Calculated values of electron affinity and ionisation energy for films that contain silicon

Using SIESTA, LDA calculations were carried out for 13 films that contain silicon. The table holds their calculated electron affinity and ionisation energy. The geometries came from an earlier relaxation with PBEsol.

| crystal | crystal structure | film | electron affinity (eV) | ionisation energy (eV) |
|---|---|---|---|---|
| SiO2(0001) | – | 13 Å, O at the surface | 4.9 | 8.7 |
| In2Si2O7(110) | C2/m | 10.4 Å | 5.4 | 7.5 |
| Al4SiO8(001) | C2/m | 7.4 Å | 4.6 | 7.0 |
| Si3N4(0001) | P6_3/m | 5.8 Å | 4.1 | 6.4 |
| Si2GeN4(010) | P2_1/m | 4.4 Å | 5.5 | 6.1 |
| Si3GeC2(100) | Imm2 | 9.4 Å | 4.9 | 5.4 |
| Si3Ge2Sn(11-20) | P3m1 | 4.0 Å, H-capped | 3.1 | 5.1 |
| PdIrSi2(100) | Pmn2_1 | 7.0 Å | 4.8 | 4.8 |
| Si2Ge(11-20) | P-3m1 | 7.8 Å, H-capped | 3.6 | 4.7 |
| SiGe(001) | Pmma | 22.2 Å, H-capped | 3.9 | 4.6 |
| Si5Sn(100) | I-4m2 | 7.9 Å, H-capped | 3.8 | 4.5 |
| SiSn(010) | Amm2 | 12.7 Å, H-capped | 3.6 | 4.5 |
| TiSiC2(11-20) | R3m | 7.9 Å | 3.6 | 4.2 |

Of all entries, Si2GeN4(010) gave the largest electron affinity (5.5 eV) and Si3Ge2Sn(11-20) the smallest (3.1 eV). A higher ionisation energy tended to go with a larger electron affinity.

Si3Ge2Sn(11-20) and Si5Sn(100) went against this tendency. Si3Ge2Sn(11-20) had the higher ionisation energy (5.1 eV against 4.5 eV), yet its electron affinity (3.1 eV) was smaller than that of Si5Sn(100) (3.8 eV). SiO2(0001) and Si2GeN4(010) did not follow the tendency either. Although SiO2(0001) had the higher ionisation energy, 8.7 eV to 6.1 eV, its electron affinity of 4.9 eV was smaller than the 5.5 eV found for Si2GeN4(010). The 3 crystals that contain tin had a mean electron affinity of 3.5 eV. The others had a mean of 4.5 eV.